### The densities of states near the Fermi level of crystals that contain tungsten

Using SIESTA at the LDA level, we have calculated the densities of states near the Fermi level of 14 crystals that contain tungsten, and the table below sets them side by side. The geometries entering these calculations come from a prior relaxation with PBEsol. The mean atomic mass listed in the table follows from the formula of each crystal and does not depend on the calculations.

| crystal | structure | mean atomic mass (u) | DOS within 0.2 eV of the Fermi level (states/eV per atom) |
|---|---|---|---|
| NbWMoSi6 | Fmm2 | 60 | 0.29 |
| HfWCN | P3m1 | 97 | 0.35 |
| TiWSi2Ge2 | F222 | 72 | 0.40 |
| TiWSi2Ge2 | C2 | 72 | 0.42 |
| Ba2CoWO6 | Fm-3m | 61 | 0.46 |
| W3SiC4 | P-43m | 78 | 0.51 |
| WMo | Cmmm | 140 | 0.55 |
| W2B | I4/mcm | 126 | 0.58 |
| WMo2 | Fmmm | 125 | 0.58 |
| Co3W3Si2GeSn | Pm | 98 | 0.64 |
| TaWSe4 | Cmmm | 113 | 0.66 |
| TaWN2 | P3m1 | 98 | 0.77 |
| Ta2W | Fmmm | 182 | 0.90 |
| Ru6WMo | P-6m2 | 111 | 0.98 |

In the table, Ru6WMo has the highest density of states near the Fermi level and NbWMoSi6 the lowest, with values of 0.98 states/eV per atom and 0.29 states/eV per atom respectively. On the whole, crystals with a higher mean atomic mass also tend to have a higher density of states near the Fermi level, although the trend is not without exceptions. The tendency does not hold for WMo and TaWN2. With a higher mean atomic mass (140 u against 98 u), WMo still has a lower density of states near the Fermi level (0.55 states/eV per atom against 0.77 states/eV per atom). Although the mean atomic mass of HfWCN, 97 u, is close to that of Co3W3Si2GeSn, 98 u, the density of states near the Fermi level of the two is clearly different: 0.35 states/eV per atom against 0.64 states/eV per atom. The 3 crystals that contain tantalum have a mean density of states near the Fermi level of 0.78 states/eV per atom, while the remaining ones average 0.52 states/eV per atom.